For 7 films that contain molybdenum, the table shows the band gap and maximum atomic spin moment. These were obtained from r2SCAN calculations in VASP.

```
crystal         crystal structure                    film  band gap (eV)  max. spin moment of an atom (μB)
NaMoF6(001)                 Fm-3m                   8.3 Å            0.5                              0.84
Ta5CoMo4(110)              P4/mmm                   6.8 Å            0.0                              1.65
Mo3Se2O4(111)                   –  8 Å, Se at the surface            0.0                              1.74
MoO2(111)                       –   8 Å, O at the surface            1.1                              1.83
Cs2TlMoF6(110)              Fm-3m                  13.5 Å            1.7                              2.57
InMoO4(010)                  Cmmm                  13.6 Å            0.0                              0.96
MoBiF6(10-10)                 R-3                   4.9 Å            2.0                              2.57
```

In most cases, a larger maximum atomic spin moment goes with a larger band gap. The tendency fails for Ta5CoMo4(110) and NaMoF6(001). Of the two, Ta5CoMo4(110) has the larger maximum atomic spin moment, with 1.65 μB against 0.84 μB. But the band gap of Ta5CoMo4(110) is smaller: 0.0 eV against 0.5 eV.